### Distance to the site's neighbours, density of states near the Fermi level and change in volume per atom calculated for point defects in crystals that contain indium

The table contains 8 point defects in crystals that contain indium together with their distance to the site's neighbours, density of states near the Fermi level and change in volume per atom, which were calculated with PBE in Quantum ESPRESSO.

| crystal | crystal structure | defect | mean distance to neighbours (Å) | DOS within 0.4 eV of the Fermi level (states/eV per atom) | change in volume (%) |
|---|---|---|---|---|---|
| CaIn2 | P6_3/mmc | Sr-doped, cell of 36 atoms | 3.58 | 0.2 | 0.85 |
| LaIn3 | Cu3Au type | Ca-doped, cell of 32 atoms | 3.36 | 0.5 | −0.29 |
| In | bcc | As-doped, cell of 32 atoms | 3.08 | 0.5 | −0.66 |
| Ga2InBi3 | P3m1 | 25% Sn | 2.99 | 0.3 | 5.04 |
| In3Au4Sn | Pmm2 | 12.5% Ag | 2.97 | 0.3 | −0.21 |
| InCu4Au3Sn4 | P4mm | Cd-doped, cell of 24 atoms | 2.94 | 0.3 | 1.37 |
| Sr2GaIn2Pb | P3m1 | Al-doped, cell of 24 atoms | 2.92 | 0.5 | −2.31 |
| InCuPt2 | P4/mmm | 25% Sn | 2.82 | 0.3 | 0.30 |

Crystals with a larger change in volume per atom tended to have a lower density of states near the Fermi level. This did not hold for Ga2InBi3 with 25% Sn and Sr-doped CaIn2. The change in volume per atom of Ga2InBi3 with 25% Sn was larger, 5.04 % against 0.85 %, yet its density of states near the Fermi level was higher, 0.3 states/eV per atom against 0.2 states/eV per atom. Ga2InBi3 with 25% Sn had the largest change in volume per atom of all the crystals, 5.04 %, whereas the change in volume per atom of Al-doped Sr2GaIn2Pb was the smallest, −2.31 %.